# Elastic constant C11, shear modulus and transverse speed of sound across a set of crystals that contain phosphorus

Calculated with PBEsol in GPAW 26.7.0, the elastic constant C11, shear modulus and transverse speed of sound of 10 crystals that contain phosphorus are collected in the table below.

| crystal | structure | C11 (GPa) | shear modulus (GPa) | transverse speed of sound (km/s) |
|---|---|---|---|---|
| ScAlP2 | P-4m2 | 113.58 | 10.29 | 2.1 |
| AlIn2AsP2 | P3m1 | 120.14 | 34.04 | 2.8 |
| SnP | P-3m1 | 69.19 | 17.42 | 1.9 |
| MgSiP2 | I-42d | 122.87 | 31.77 | 3.7 |
| Zn2GeSnP4 | I-4 | 118.59 | 45.09 | 3.2 |
| Al2InP3 | P3m1 | 140.80 | 40.29 | 3.5 |
| AlInP2 | R3m | 134.41 | 38.06 | 3.2 |
| Al2InAsP2 | I-4m2 | 135.70 | 38.73 | 3.2 |
| AlP | wurtzite | 151.41 | 43.81 | 4.3 |
| KMgP | P4/nmm | 78.82 | 21.70 | 3.2 |

Of all entries, Zn2GeSnP4 shows the highest shear modulus and ScAlP2 the lowest, with 45.09 GPa and 10.29 GPa respectively. Taken over the whole table, a higher shear modulus is mostly found together with a higher elastic constant C11. An exception is AlInP2 against Zn2GeSnP4: AlInP2 has the higher elastic constant C11 of the two (134.41 GPa against 118.59 GPa), yet its shear modulus of 38.06 GPa is lower than that of Zn2GeSnP4 (45.09 GPa).